# Bismuth-doped crystals that contain germanium: maximum gap near the Fermi level and distance to the site's neighbours

All values below are calculated results, not measurements: maximum gap near the Fermi level and distance to the site's neighbours of 9 bismuth-doped crystals that contain germanium, obtained with GFN1-xTB using tblite.

| crystal | crystal structure | defect | max. gap near the Fermi level (eV) | mean distance to neighbours (Å) |
|---|---|---|---|---|
| SiGe | Pmm2 | Bi-doped, cell of 32 atoms | 0.2 | 2.6791 |
| Si4Ge5Sn | Cm | Bi-doped, cell of 30 atoms | 0.4 | 2.7207 |
| Si5Ge3 | Cm | Bi-doped, cell of 32 atoms | 0.2 | 2.6869 |
| Si8GeSn | R3m | Bi-doped, cell of 40 atoms | 0.3 | 2.6553 |
| Si3Ge5 | P3m1 | Bi-doped, cell of 72 atoms | 0.2 | 2.6860 |
| Si7Ge3 | Cm | Bi-doped, cell of 30 atoms | 0.4 | 2.6856 |
| Si4GeC5 | P3m1 | Bi-doped, cell of 40 atoms | 2.0 | 2.2279 |
| GeSiC2 | P-4m2 | Bi-doped, cell of 32 atoms | 2.0 | 2.3071 |
| GeC | P6_3mc | Bi-doped, −2% biaxial strain in the (0001) plane, cell of 32 atoms | 1.1 | 2.2479 |

Of all entries, Bi-doped Si4Ge5Sn has the largest distance to the site's neighbours, at 2.7207 Å. Bi-doped Si4GeC5 has the smallest, at 2.2279 Å. Crystals with a larger maximum gap near the Fermi level tend to have a smaller distance to the site's neighbours, though not without exceptions. Bi-doped Si4Ge5Sn and Bi-doped SiGe do not fit the tendency. The maximum gap near the Fermi level of Bi-doped Si4Ge5Sn is larger (0.4 eV against 0.2 eV), while its distance to the site's neighbours is larger (2.7207 Å against 2.6791 Å).